**Sulfur-doped crystals, maximum gap near the Fermi level and substitution energy**

Here are calculated maximum gap near the Fermi level and substitution energy for 18 sulfur-doped crystals. The calculations were done with r2SCAN in VASP 6.6.1.

| crystal | crystal structure | defect | max. gap near the Fermi level (eV) | substitution energy (eV) |
|---|---|---|---|---|
| AlCuSe2 | I-42d | S-doped, cell of 32 atoms | 1.56 | −0.39 |
| In2CdSe4 | P-42m | S-doped, cell of 28 atoms | 1.35 | −0.05 |
| Ga2PN | Cm | S-doped, cell of 32 atoms | 0.72 | 0.13 |
| ZnSnAs2 | I-42d | S-doped, cell of 32 atoms | 0.22 | 0.16 |
| HgP4 | P2_1/c | S-doped, cell of 30 atoms | 0.77 | 0.75 |
| YSc5In2N8 | R3m | S-doped, cell of 48 atoms | 1.02 | 0.96 |
| Sc3Ga2InN6 | P3m1 | S-doped, cell of 48 atoms | 1.47 | 1.96 |
| B5As2P3 | Imm2 | S-doped, cell of 30 atoms | 1.13 | 2.04 |
| Ca3AsCl3 | Pm-3m | S-doped, cell of 28 atoms | 2.34 | 2.26 |
| Sc3Al2N5 | R-3m | S-doped, cell of 40 atoms | 0.91 | 2.36 |
| RbKIBr | P4/mmm | S-doped, cell of 32 atoms | 3.16 | 2.55 |
| CdCl2 | – | S-doped, sheet, cell of 36 atoms | 2.94 | 2.70 |
| SrSiO3 | C2/c | S-doped, cell of 30 atoms | 4.73 | 3.32 |
| Si2GeN4 | Imma | S-doped, cell of 28 atoms | 1.52 | 4.29 |
| SiC | R3m | S-doped, cell of 70 atoms | 2.34 | 4.31 |
| ZrO2 | Pca2_1 | S-doped, cell of 24 atoms | 3.39 | 4.95 |
| Zr3GeO8 | I-42m | S-doped, cell of 24 atoms | 3.05 | 5.03 |
| LiF | rock salt | S-doped, cell of 54 atoms | 7.13 | 8.22 |

Substitution energy ranges from −0.39 eV for S-doped AlCuSe2 up to 8.22 eV for S-doped LiF. Sorting by substitution energy puts the crystals roughly, but not exactly, in order of rising maximum gap near the Fermi level. One exception is S-doped Sc3Al2N5: its substitution energy is higher than that of S-doped AlCuSe2 (2.36 eV against −0.39 eV), yet its maximum gap near the Fermi level is smaller (0.91 eV against 1.56 eV). For the crystals that contain oxygen, 3 in all, the substitution energy averages 4.43 eV. For the remaining ones it averages 2.15 eV.